We computed electron affinity and minimum direct gap with optB88-vdW in SIESTA for 9 sheets that contain selenium, and the table gives the results. The crystal structures had been relaxed beforehand, using r2SCAN+D3(BJ).

```
crystal             form  electron affinity (eV)  minimum direct gap (eV)
ZrHf3Se8        2 layers                     5.3                      0.6
WMoSe3S         2 layers                     4.3                      1.5
Mo2SeS3         2 layers                     4.2                      1.6
Nb2SeS3Br4      3 layers                     4.4                      1.3
MoSe2           2 layers                     4.2                      1.4
HfSeS           2 layers                     5.3                      0.9
BiSbTe2Se   single layer                     4.5                      1.1
AlSe            4 layers                     3.5                      2.4
Bi2Se3          2 layers                     4.4                      1.1
```

For most of these crystals, a larger minimum direct gap goes along with a smaller electron affinity. Look at WMoSe3S and MoSe2 to see that the rule is not strict: WMoSe3S has a larger minimum direct gap (1.5 eV against 1.4 eV), but a larger electron affinity (4.3 eV against 4.2 eV). The largest minimum direct gap in the table belongs to AlSe (2.4 eV), the smallest to ZrHf3Se8 (0.6 eV).